Listed below are the band gap, electron affinity and ionisation energy of 19 films that contain indium. All values are calculated, with HSE06@PBE as the method and GPAW as the program. The structures used here were relaxed beforehand with PBEsol.

```
crystal           crystal structure                   film  band gap (eV)  electron affinity (eV)  ionisation energy (eV)
In2PN(110)                        –  8 Å, N at the surface            0.3                     5.1                     5.4
AlGaIn3P5(010)                   Cm                  6.0 Å            1.2                     4.6                     5.8
Al2InAs2P(100)                I-4m2                 10.1 Å            1.3                     4.2                     5.5
AlInAg2Se4(100)                 I-4                  9.0 Å            1.5                     4.9                     6.4
Al3Ga2InAs6(010)                 Cm                 18.3 Å            1.5                     4.0                     5.5
GaIn3As2P2(010)                  Cm                  8.3 Å            1.8                     3.7                     5.5
AlIn2N3(100)                 Cmc2_1                 10.2 Å            1.9                     4.1                     6.0
Al2In3As2P3(010)                 Cm                  8.2 Å            2.0                     3.7                     5.7
GaIn2P3(11-20)                 P3m1                  8.1 Å            2.0                     3.7                     5.7
InAlSb2(11-20)                 P3m1                  4.5 Å            2.0                     3.5                     5.5
Al2GaInN4(11-20)               P3m1                  4.8 Å            2.2                     3.9                     6.1
InP(110)                zinc blende                  4.2 Å            2.4                     3.4                     5.8
Al3InN4(11-20)                 P3m1                  8.0 Å            2.5                     3.6                     6.1
InTlS2(11-20)                  R-3m                  3.8 Å            2.5                     3.9                     6.4
AlGaInN3(100)                  P2_1                 14.7 Å            2.6                     3.8                     6.4
CsInSe3(100)                 P2_1/c                  8.0 Å            2.8                     2.6                     5.3
Al2GaInP4(11-20)               P3m1                  3.9 Å            2.8                     3.5                     6.3
Li2In2S3O(11-20)                  –  8 Å, O at the surface            3.4                     3.1                     6.5
Cs2InAgF6(110)                Fm-3m                 12.7 Å            4.1                     3.4                     7.6
```

The largest band gap in the table belongs to Cs2InAgF6(110) (4.1 eV), the smallest to In2PN(110) (0.3 eV). In general, the larger the electron affinity, the smaller the band gap, with some exceptions. AlGaInN3(100) and InAlSb2(11-20) form an exception: the larger electron affinity belongs to AlGaInN3(100) (3.8 eV, compared with 3.5 eV), whereas its band gap (2.6 eV) is larger than that of InAlSb2(11-20) (2.0 eV). Another exception concerns Al2GaInN4(11-20) and GaIn3As2P2(010). With an electron affinity of 3.9 eV, Al2GaInN4(11-20) exceeds GaIn3As2P2(010) (3.7 eV) in this respect, but its band gap (2.2 eV) is larger than that of GaIn3As2P2(010) (1.8 eV).